## The distance to the site's neighbours, density of states near the Fermi level and change in volume per atom of point defects in crystals that contain platinum

This table lists the distance to the site's neighbours, density of states near the Fermi level and change in volume per atom of 10 point defects in crystals that contain platinum. All values were calculated with HSEsol in the unnamed plane-wave code.

```json
[
  {"crystal": "Pt2Si", "crystal structure": "I4/mmm", "defect": "Zn-doped, cell of 24 atoms", "mean distance to neighbours (Å)": 2.6821, "DOS within 0.4 eV of the Fermi level (states/eV per atom)": 0.236, "change in volume (%)": 0.4},
  {"crystal": "ScInPdPt", "crystal structure": "F-43m", "defect": "Ge-doped, cell of 32 atoms", "mean distance to neighbours (Å)": 2.7129, "DOS within 0.4 eV of the Fermi level (states/eV per atom)": 0.366, "change in volume (%)": -1.0},
  {"crystal": "Pt2Ge", "crystal structure": "P31m", "defect": "Zn-doped, cell of 54 atoms", "mean distance to neighbours (Å)": 2.5713, "DOS within 0.4 eV of the Fermi level (states/eV per atom)": 0.205, "change in volume (%)": 0.0},
  {"crystal": "PtSi", "crystal structure": "Pnma", "defect": "25% Zr", "mean distance to neighbours (Å)": 2.7665, "DOS within 0.4 eV of the Fermi level (states/eV per atom)": 0.356, "change in volume (%)": 7.5},
  {"crystal": "TiPt3", "crystal structure": "P6_3/mmc", "defect": "Pd-doped, cell of 32 atoms", "mean distance to neighbours (Å)": 2.7412, "DOS within 0.4 eV of the Fermi level (states/eV per atom)": 0.238, "change in volume (%)": -0.1},
  {"crystal": "Nb3Pt", "crystal structure": "Pm-3n", "defect": "Ni-doped, cell of 32 atoms", "mean distance to neighbours (Å)": 2.8123, "DOS within 0.4 eV of the Fermi level (states/eV per atom)": 0.829, "change in volume (%)": -0.7},
  {"crystal": "AlPt", "crystal structure": "P2_13", "defect": "12.5% Mn", "mean distance to neighbours (Å)": 2.7150, "DOS within 0.4 eV of the Fermi level (states/eV per atom)": 0.165, "change in volume (%)": 1.7},
  {"crystal": "CoPtO2", "crystal structure": "R-3m", "defect": "In-doped, cell of 28 atoms", "mean distance to neighbours (Å)": 2.0698, "DOS within 0.4 eV of the Fermi level (states/eV per atom)": 0.092, "change in volume (%)": 4.2},
  {"crystal": "In2Pt", "crystal structure": "antifluorite", "defect": "Al-doped, cell of 24 atoms", "mean distance to neighbours (Å)": 2.8365, "DOS within 0.4 eV of the Fermi level (states/eV per atom)": 0.320, "change in volume (%)": 1.3},
  {"crystal": "AlPt3", "crystal structure": "Cu3Au type", "defect": "Pb-doped, cell of 32 atoms", "mean distance to neighbours (Å)": 2.8200, "DOS within 0.4 eV of the Fermi level (states/eV per atom)": 0.456, "change in volume (%)": 2.0}
]
```

Which crystal has the largest distance to the site's neighbours? It is Al-doped In2Pt, at 2.8365 Å. The smallest belongs to In-doped CoPtO2, at 2.0698 Å. There is a trend here. As the density of states near the Fermi level goes up, the distance to the site's neighbours tends to go up too. Expect some exceptions. Here is a case that breaks the rule. Zn-doped Pt2Si has a density of states near the Fermi level of 0.236 states/eV per atom, AlPt with 12.5% Mn one of 0.165 states/eV per atom. So the density of states near the Fermi level is higher for Zn-doped Pt2Si. Its distance to the site's neighbours is 2.6821 Å, though, and that is smaller than 2.7150 Å for AlPt with 12.5% Mn.